# Band gaps of crystals of space group R-3m that contain oxygen

The table below lists band gaps for 8 crystals of space group R-3m that contain oxygen. These are calculated values, obtained with LDA using SIESTA. For the structures themselves, a relaxation with PBEsol was done first, and these calculations start from it. The mean atomic mass column comes from the chemical formula alone, not from the calculations.

| crystal | band gap (eV) | mean atomic mass (u) |
|---|---|---|
| HfSnO4 | 2.2 | 60.20 |
| Zr3NbO8 | 0.0 | 41.21 |
| Ca3Zn2O5 | 3.1 | 33.10 |
| Zr3SiO8 | 2.3 | 35.81 |
| AuSbO2 | 0.0 | 87.68 |
| Zr3HfO8 | 3.3 | 48.35 |
| LiMoO2 | 0.0 | 33.72 |
| LiTiO2 | 0.0 | 21.70 |

In this table there is no clear relation between the band gap and the mean atomic mass.